This table holds Debye temperature and maximum zone-centre phonon frequency without LO shift of 18 crystals of two elements, all worked out by calculation in the unnamed plane-wave code with PBE.

```
crystal    structure  elastic Debye temperature (K)  max. phonon at Γ, no LO shift (cm⁻¹)
WMo             Cmme                            401                                 247.1
MoN          WC type                            661                                 480.9
GeO2        P4_2/mnm                            703                                 787.2
TaIr3     Cu3Au type                            424                                 169.9
SiGe     zinc blende                            450                                 397.8
Ge2B13          R-3m                            873                                 928.9
Si7Ge5          P3m1                            460                                 481.5
Rh2O3           R-3c                            539                                 589.3
InN      zinc blende                            368                                 432.1
GeO2        P4_12_12                            330                                 893.0
In2S3           R-3c                            259                                 317.0
Hf3Ru2        P6_3/m                            202                                 361.6
HfO2          P2_1/c                            453                                 739.9
CuSn4           Ccce                            166                                 145.7
CoSi2       fluorite                            521                                 329.9
GeSn     zinc blende                            249                                 216.2
Ga2O3           R-3c                            577                                 647.5
PbS        rock salt                            224                                  42.5
```

A higher maximum zone-centre phonon frequency without LO shift tends to go with a higher Debye temperature, though not in every case. GeO2 (P4_12_12) goes against this. Its maximum zone-centre phonon frequency without LO shift is higher than that of CoSi2 (893.0 cm⁻¹ against 329.9 cm⁻¹), yet its Debye temperature is lower (330 K against 521 K). The 5 crystals that contain oxygen have a mean maximum zone-centre phonon frequency without LO shift of 731.4 cm⁻¹. The others average 350.1 cm⁻¹.